Calculated values for crystals that contain chromium: net spin moment per atom and mean nearest-neighbour distance

Collected below are the net spin moment per atom and mean nearest-neighbour distance of 10 crystals that contain chromium, obtained from rVV10 calculations carried out with the unnamed code. The mean atomic mass is not a calculated result. It follows directly from the chemical formula.

| crystal | net moment per atom (μB) | mean atomic mass (u) | mean nearest-neighbour distance (Å) |
|---|---|---|---|
| TiCrI6 (R3) | 0.50 | 107.66 | 2.78 |
| CrI3 (R-3) | 0.75 | 108.17 | 2.75 |
| VCrTe4 (P-3m1) | 0.61 | 102.22 | 2.73 |
| TaCrTe2Se2 (P-6m2) | 0.32 | 107.68 | 2.68 |
| CrBr3 (R-3) | 0.75 | 72.93 | 2.53 |
| CrSe2 (P-3m1) | 0.74 | 69.98 | 2.51 |
| CrGaS2Br2 (Pmm2) | 0.50 | 57.61 | 2.48 |
| CrS2 (CdI2 type) | 0.69 | 38.71 | 2.37 |
| CrPS4 (C2/m) | 0.50 | 35.20 | 2.13 |
| CrH2O2 (Cmc2_1) | 0.80 | 17.20 | 1.20 |

No clear relation between mean atomic mass and net spin moment per atom emerges from this table. At the upper end of the net spin moment per atom values stands CrH2O2 with 0.80 μB. The lower end is held by TaCrTe2Se2, with 0.32 μB. Despite an almost equal mean atomic mass, 107.66 u for TiCrI6 and 108.17 u for CrI3, the two crystals show a distinctly different net spin moment per atom: 0.50 μB and 0.75 μB, respectively.